Comparing crystals of space group P1 by band gap and effective hole mass

In this example, CP2K and PBE were used to calculate the band gap and effective hole mass for 10 crystals of space group P1, and the results are collected in the table below. Keep in mind that the mean atomic mass needs no calculation of this kind, since the formula already fixes it. One caution: a calculation like this cannot show that all of these crystals can be made, and some of them exist only on paper.

```
crystal      band gap (eV)  hole mass (mₑ)  mean atomic mass (u)
Al3Ga2InSb6          0.357             0.1                    89
GeSnSb4S8            1.189             0.6                    67
TiGe3As4O2           0.303             0.7                    60
Ca4Zr4S11O           1.355             0.7                    45
HfSi4PbN8            0.995             1.2                    44
Li3VTe4O12           1.936             2.1                    39
Li3SbTe4O12          2.387             2.1                    42
Li3TaTe4O12          3.016             2.5                    45
AlInSiGeO7           2.725             4.0                    32
YAl6GaO12            3.680             4.3                    26
```

Among these crystals, YAl6GaO12 has the largest effective hole mass (4.3 mₑ). The smallest value, 0.1 mₑ, is found for Al3Ga2InSb6. One trend stands out: when the mean atomic mass is higher, the effective hole mass is in most cases smaller. Not every pair follows it. Compare Li3TaTe4O12 and HfSi4PbN8: the mean atomic mass of Li3TaTe4O12 is 45 u, that of HfSi4PbN8 is 44 u, but for the effective hole mass we find 2.5 mₑ for Li3TaTe4O12 and 1.2 mₑ for HfSi4PbN8, so the effective hole mass of Li3TaTe4O12 is larger. Splitting the table into two groups helps. Those that contain oxygen, 7 crystals in all, average 2.3 mₑ in effective hole mass, compared with 0.6 mₑ for the rest.